This table contains 10 crystals of space group R-3. For each, the band gap and volume per atom were calculated with PBE in GPAW 26.7.0.

| crystal | band gap (eV) | volume per atom (Å³) |
|---|---|---|
| MgTiSe3 | 0.3 | 22.57 |
| FeCo3Te8 | 0.0 | 20.80 |
| CsAsF6 | 5.1 | 18.89 |
| FeCo3Se8 | 0.0 | 16.55 |
| W3MoO12 | 0.4 | 13.97 |
| FeCo3S8 | 0.0 | 13.76 |
| AlInF6 | 5.1 | 13.19 |
| Y2ScAlO6 | 4.4 | 11.63 |
| Y2AlGaO6 | 4.5 | 10.97 |
| FeCo3O8 | 0.0 | 8.16 |

The volume per atom is largest for MgTiSe3, at 22.57 Å³, and smallest for FeCo3O8, at 8.16 Å³. The table shows no clear relation between the band gap and the volume per atom. The 4 crystals that contain oxygen have a mean volume per atom of 11.18 Å³, the others a mean of 17.63 Å³.